**Crystals that contain aluminium: effective hole mass, mean nearest-neighbour distance and band gap**

The following 18 crystals that contain aluminium are listed with their effective hole mass, mean nearest-neighbour distance and band gap, as calculated in SIESTA 5.4.2 with LDA. The mean atomic mass is not a calculated result. It follows from the formula.

```
crystal	structure	hole mass (mₑ)	mean nearest-neighbour distance (Å)	band gap (eV)	mean atomic mass (u)
Sc3Al2N5	Immm	0.41	2.0893	0.4	26
Al6Sb3As2P	P3m1	0.27	2.4974	0.4	59
Al2In3As3P2	R3m	0.16	2.4789	0.7	69
AlGa3In4Se5S3	Pm	0.19	2.4624	0.7	74
ScAlGa2Se6	R3	0.80	2.5192	0.7	69
Al5Ga2InTe3Se5	Pm	0.26	2.5014	0.8	73
AlGaCu2Te4	I-4	0.18	2.5673	0.8	92
Al5B2Sb2As5	R3m	0.30	2.3413	0.8	55
AlCd2AgSe4	I-42m	0.28	2.4757	0.8	84
Al5AsP4	R3m	0.35	2.3644	1.2	33
Al2HgTe4	I-4	0.23	2.6410	1.2	109
Y2AlInN4	P3m1	1.81	2.0747	1.3	47
AlGaInP3	Imm2	0.23	2.3894	1.4	51
Y3Al2InN6	P3m1	0.51	2.0557	1.4	43
Sc2Al3In3N8	Cmm2	0.85	1.9869	1.9	39
Mg2Al2Te2S3	P-3m1	0.34	2.4202	2.1	50
AlGa2InO6	R3	1.60	1.9254	2.7	38
AlN	wurtzite	0.65	1.8767	4.6	20
```

Effective hole mass: maximum 1.81 mₑ (Y2AlInN4), minimum 0.16 mₑ (Al2In3As3P2). Effective hole mass and mean atomic mass tend to move in opposite directions: where effective hole mass is larger, mean atomic mass is mostly lower. One exception: Y2AlInN4, with effective hole mass 1.81 mₑ, has a mean atomic mass of 47 u, while Sc3Al2N5, with effective hole mass 0.41 mₑ, has 26 u. So Y2AlInN4 has the larger effective hole mass but its mean atomic mass is higher. Crystals that contain nitrogen (5 of them) average 0.85 mₑ in effective hole mass. The remaining crystals average 0.40 mₑ.